Below are 15 films that contain oxygen, each with its mean nearest-neighbour distance, work function and band gap as calculated with PBE in VASP 6.6.1.

```
crystal         crystal structure                    film  mean nearest-neighbour distance (Å)  work function (eV)  band gap (eV)
ZnO(110)                rock salt                   7.7 Å                               2.0868                5.00          0.000
NiO(001)                rock salt                  12.6 Å                               2.0553                4.30          0.000
Ti2TeO3(100)                    –  9 Å, Te at the surface                               2.0481                4.63          0.000
RhAgO2(11-20)                R-3m                   4.7 Å                               2.0233                4.50          0.000
HfWO4(010)                      –  10 Å, O at the surface                               1.9981                3.36          0.000
LiTiO2(110)                P4/mmm                  10.5 Å                               1.9885                2.34          0.000
CoPdSeO(11-20)                R3m                   6.3 Å                               1.9872                4.97          0.000
TaWO4(010)                   Cmmm                   7.1 Å                               1.9721                5.23          0.000
NbO2(110)                  I4_1/a                   6.9 Å                               1.9435                3.76          0.000
IrWO4(100)                   Cmmm                   6.6 Å                               1.9364                5.70          0.000
RuWO4(100)                   Cmmm                   3.4 Å                               1.9352                5.95          0.000
IrO2(001)                  rutile                   4.8 Å                               1.9216                4.89          0.000
CoPtO2(11-20)                R-3m                   7.1 Å                               1.9086                4.63          0.000
LiCoO2(11-20)                R-3m                   5.7 Å                               1.8860                4.40          0.000
VO2(001)                   rutile                   4.3 Å                               1.8122                4.96          0.000
```

The mean nearest-neighbour distance ranges from 1.8122 Å for VO2(001) up to 2.0868 Å for ZnO(110). In this table the mean nearest-neighbour distance and the work function show no clear relation. LiTiO2(110) and CoPdSeO(11-20) have nearly the same mean nearest-neighbour distance, 1.9885 Å and 1.9872 Å, but clearly different work functions: 2.34 eV against 4.97 eV.